Calculated defect formation energy, density of states near the Fermi level and maximum atomic spin moment of point defects in crystals that contain niobium

Each row of the table is one of 6 point defects in crystals that contain niobium. The defect formation energy, density of states near the Fermi level and maximum atomic spin moment are given for each. The calculations used PBEsol and were run in SIESTA.

```
crystal	crystal structure	defect	defect formation energy (eV)	DOS within 0.4 eV of the Fermi level (states/eV per atom)	max. spin moment of an atom (μB)
NbCo2	cubic Laves	Nb vacancy, cell of 23 atoms	2.23	1.424	0.0
Ti2NbMoN4	P3m1	N vacancy (next to 3 Nb and 3 Ti), cell of 31 atoms	4.14	0.531	0.4
Hf2NbVO8	Cmm2	Nb-on-Hf antisite (site 1 of 2), cell of 24 atoms	2.73	0.346	1.9
NbFeF6	Fm-3m	Nb vacancy, cell of 31 atoms	5.94	0.341	3.9
NbV3O8	Cmmm	V vacancy (site 2 of 2), cell of 23 atoms	4.70	0.325	0.7
NbVO4	I4_1md	Nb vacancy, cell of 35 atoms	4.60	0.305	1.5
```

Now compare defect formation energy and density of states near the Fermi level. Crystals with a higher defect formation energy mostly have a lower density of states near the Fermi level. This is a tendency, not a strict rule. Not every pair follows the trend. For the Nb vacancy in NbFeF6 the defect formation energy is 5.94 eV and the density of states near the Fermi level is 0.341 states/eV per atom. For the Nb vacancy in NbVO4 they are 4.60 eV and 0.305 states/eV per atom. So the Nb vacancy in NbFeF6 has the higher defect formation energy, but its density of states near the Fermi level is higher. For the Nb vacancy in NbFeF6 the defect formation energy is 5.94 eV. No crystal in the table goes above that. For the Nb vacancy in NbCo2 it is 2.23 eV, and none goes below.